For 12 crystals of space group R3m that contain oxygen, the band gap and volume per atom were calculated with PBEsol using Quantum ESPRESSO, and the results are collected in the table. Band gaps from PBEsol tend to be smaller than those found by measurement.

\begin{tabular}{lrr}
\hline
crystal & band gap (eV) & volume per atom (Å³) \\
\hline
CdO & 0.000 & 16.25 \\
AlCuSO & 0.000 & 12.25 \\
Zn6CuO7 & 0.000 & 11.68 \\
Zr2Hf3NO4 & 0.000 & 11.62 \\
AlAuO2 & 0.000 & 12.50 \\
ZnO & 0.697 & 11.79 \\
ZrGe2SnO6 & 2.222 & 13.95 \\
RbIO3 & 2.445 & 17.81 \\
BaMgTi2O6 & 2.551 & 12.28 \\
ZrTiPb2O6 & 2.582 & 13.32 \\
TlNO3 & 3.018 & 16.93 \\
CsNO3 & 3.228 & 20.51 \\
\hline
\end{tabular}

A nearly equal volume per atom did not mean a similar band gap: AlAuO2 (12.50 Å³) and BaMgTi2O6 (12.28 Å³) gave a band gap of 0.000 eV and 2.551 eV, respectively. The volume per atom and the band gap mostly rose together: crystals with a larger volume per atom generally showed a larger band gap. CdO did not follow this tendency. Its volume per atom was larger than that of BaMgTi2O6 (16.25 Å³ against 12.28 Å³), yet its band gap was smaller, at 0.000 eV against 2.551 eV.